## Calculated lattice parameter a and minimum direct gap of crystals of space group P-42m

Below are 16 crystals of space group P-42m with their lattice parameter a and minimum direct gap. All values come from LDA calculations run in CP2K 2026.2.

```
crystal      a (Å)  minimum direct gap (eV)
AlGaB2N4    3.9357                     3.37
ScAl2InN4   4.5478                     2.84
YAl2GaN4    4.5642                     2.74
Al2InBN4    4.3456                     2.29
ScGa2InN4   4.6308                     1.96
ZnAl2Te4    5.8478                     1.43
Al2HgTe4    5.9081                     1.18
B4SbAs2P    4.7927                     1.07
Zn4Te2SeS   5.7495                     0.89
AlGaB2As4   5.1130                     0.66
Al4SbAs2P   5.6985                     0.63
AlGaB2P4    4.8749                     0.63
Al4Bi2SbAs  6.0596                     0.59
Ga5CuSe8    5.3868                     0.48
Cd4Te2SeS   6.1932                     0.35
Ga4SbAsP2   5.6168                     0.25
```

AlGaB2N4 has the largest minimum direct gap, at 3.37 eV. Ga4SbAsP2 has the smallest, at 0.25 eV. The lattice parameter a and the minimum direct gap tend to move in opposite directions: where the lattice parameter a is larger, the minimum direct gap is usually smaller. An exception appears with ZnAl2Te4, whose lattice parameter a of 5.8478 Å exceeds that of AlGaB2P4 (4.8749 Å). Its minimum direct gap, 1.43 eV, is nevertheless larger than that of AlGaB2P4, 0.63 eV. The mean minimum direct gap is 2.64 eV for the 5 crystals that contain nitrogen and 0.74 eV for all others. Down the group, the minimum direct gap goes up at some steps and down at others (AlGaB2N4 3.37 eV, AlGaB2P4 0.63 eV, AlGaB2As4 0.66 eV).

Some of these crystals exist only on paper, and calculations of this kind cannot tell whether they can be made.